# Formation energy, net spin moment per atom and density in crystals that contain vanadium

The table lists the formation energy, net spin moment per atom and density of 7 crystals that contain vanadium, calculated with r2SCAN in VASP.

```
crystal	formation energy (eV/atom)	net moment per atom (μB)	density (g/cm³)
Zr2V2SeS7 (Cm)	-1.33	0.167	3.8
NaVMnF6 (P4_2nm)	-3.11	0.778	3.5
TiV3O8 (P2/m)	-2.82	0.250	4.6
TiV3Co8 (P-4m2)	-0.06	1.250	7.8
SrVAs2 (P2_1/c)	-0.81	0.250	4.4
Ti3VO8 (Cm)	-3.19	0.083	3.8
VPtSi (Pnma)	-0.72	0.353	10.8
```

Among the entries, the highest density belongs to VPtSi, at 10.8 g/cm³, and the lowest to NaVMnF6, at 3.5 g/cm³. The data show a tendency for the formation energy to be higher in crystals whose density is higher. Comparing TiV3O8 with Zr2V2SeS7 gives a counterexample. The density of TiV3O8 (4.6 g/cm³) exceeds that of Zr2V2SeS7 (3.8 g/cm³), while the formation energy of TiV3O8 (−2.82 eV/atom) is lower than that of Zr2V2SeS7 (−1.33 eV/atom).